### Table of formation energy and Debye temperature for crystals of space group Fmmm

The table below lists formation energy and Debye temperature for 8 crystals of space group Fmmm. All values were calculated with PET-MAD-S 1.6 in UPET 0.3.1.

\begin{tabular}{lrr}
\hline
crystal & formation energy (eV/atom) & elastic Debye temperature (K) \\
\hline
WMo6 & -0.001 & 399.01 \\
Nb2W3 & -0.037 & 307.71 \\
TaMo2 & -0.071 & 340.72 \\
Ti8Si7Ge & -0.528 & 454.10 \\
Cs2Pd3S4 & -0.921 & 168.29 \\
AgSi4 & 0.381 & 323.44 \\
NbMo4 & -0.026 & 391.13 \\
W3Mo2Si10 & -0.374 & 628.58 \\
\hline
\end{tabular}

The Debye temperature ranges from 168.29 K for Cs2Pd3S4 to 628.58 K for W3Mo2Si10. Sorting by formation energy doesn't bring the Debye temperature into any clear order. The 3 crystals that contain silicon have a mean Debye temperature of 468.71 K. The others average 321.37 K.